Using PBE in the unnamed code, we calculated the maximum atomic spin moment and density of states near the Fermi level of 12 crystals that contain cobalt, which the table below summarizes.

| crystal | max. spin moment of an atom (μB) | DOS within 0.2 eV of the Fermi level (states/eV per atom) |
|---|---|---|
| Co4NiRh2 (Imm2) | 1.83 | 1.325 |
| FeCoNi2 (F-43m) | 2.72 | 1.132 |
| CoPt (P4/mmm) | 1.95 | 1.129 |
| AlCoNi2 (R-3m) | 1.75 | 0.973 |
| ScTaCo2 (P4/mmm) | 1.03 | 0.822 |
| Co9Ag (Amm2) | 1.76 | 0.805 |
| Fe3CoB2 (Fmm2) | 1.92 | 0.733 |
| FeCoB2 (Pmn2_1) | 1.21 | 0.598 |
| CoNiSn2 (Pmm2) | 0.53 | 0.571 |
| MgCoAgSb (Pmn2_1) | 0.27 | 0.570 |
| Zr2CoNi2RuSi4 (C222) | 0.50 | 0.501 |
| Al5CoNi4 (P4/m) | 0.30 | 0.499 |

FeCoNi2 has the largest maximum atomic spin moment in the table, and MgCoAgSb has the smallest maximum atomic spin moment. The density of states near the Fermi level mostly increases together with the maximum atomic spin moment. Compared with AlCoNi2, Fe3CoB2 has a larger maximum atomic spin moment (1.92 μB against 1.75 μB) but a lower density of states near the Fermi level (0.733 states/eV per atom against 0.973 states/eV per atom), contrary to the trend. The mean maximum atomic spin moment is 1.95 μB among the 3 crystals that contain iron and 1.10 μB among the rest.